# Fermi velocity and formation energy for crystals of space group P4/mmm

Using SIESTA 5.4.2 with vdW-DF-cx, we calculated the Fermi velocity and formation energy of 16 crystals of space group P4/mmm, and the results are collected in the table.

```
crystal  mean Fermi velocity (×10⁵ m/s)  formation energy (eV/atom)
CaCuO2                            6.473                      −2.083
AlInO2                            3.557                      −1.594
AlAuO2                            2.163                      −1.193
Al2RhRu                           5.824                      −0.869
TaNbC2                            8.591                      −0.723
Al2NiRu                           5.929                      −0.702
Al2CoRu                           4.026                      −0.609
V2MnRu                            2.975                      −0.304
V2MnFe                            2.485                      −0.252
VGa                               3.978                      −0.187
V2MnNi                            2.335                      −0.157
NiPt                              3.183                      −0.083
TaNbW2                            7.127                      −0.080
FeNi                              4.587                      −0.060
TiTaW2                            4.887                      −0.028
PtRu                              4.736                       0.075
```

TaNbC2 has the highest Fermi velocity in the table, at 8.591 ×10⁵ m/s, and AlAuO2 the lowest, at 2.163 ×10⁵ m/s. In this set, knowing the formation energy of a crystal says little about its Fermi velocity. The 3 crystals that contain tantalum have a mean Fermi velocity of 6.868 ×10⁵ m/s, the others one of 4.019 ×10⁵ m/s.